Films that contain oxygen: minimum direct gap and electron affinity

What follows are calculated minimum direct gap and electron affinity for 13 films that contain oxygen. I did the calculations in Quantum ESPRESSO 7.5 at the PBE+D3(BJ) level. The crystal structures I started from were relaxed with PBEsol.

```
crystal	crystal structure	film	minimum direct gap (eV)	electron affinity (eV)
MgSiO3(100)	C2/m	18.5 Å	4.737	3.1
RbSO2F(001)	P2_1/m	13.6 Å	4.114	2.2
LaAlO3(11-20)	R-3c	10.7 Å	3.827	2.4
CaLi2GeO4(100)	I-42m	12.8 Å	3.613	3.4
Ba2CaB2O6(100)	C2/m	12.6 Å	2.956	1.0
Al2O3(010)	Pbcn	7.2 Å	2.450	3.9
MgZnO2(010)	Pmmn	8.5 Å	2.408	2.9
BaSrO4(100)	Pmn2_1	10.1 Å	2.388	1.0
Li2Ga2S3O(11-20)	–	8 Å, O at the surface	2.288	3.5
GeO2(0001)	P3_221	5.7 Å	1.965	6.2
ZnO(10-10)	wurtzite	5.6 Å	1.340	4.5
In2O3(0001)	R-3c	4.9 Å	1.233	4.3
SiGeO4(001)	P-42_1m	16.7 Å	1.099	5.2
```

There is a loose tendency for crystals with a larger electron affinity to have a smaller minimum direct gap. Compare MgSiO3(100) with BaSrO4(100). The electron affinity of MgSiO3(100) is 3.1 eV, that of BaSrO4(100) 1.0 eV, but the minimum direct gap of MgSiO3(100), 4.737 eV, is larger than that of BaSrO4(100), 2.388 eV. If I take only the 3 crystals that contain germanium, the electron affinity averages 4.9 eV. The others average 2.9 eV.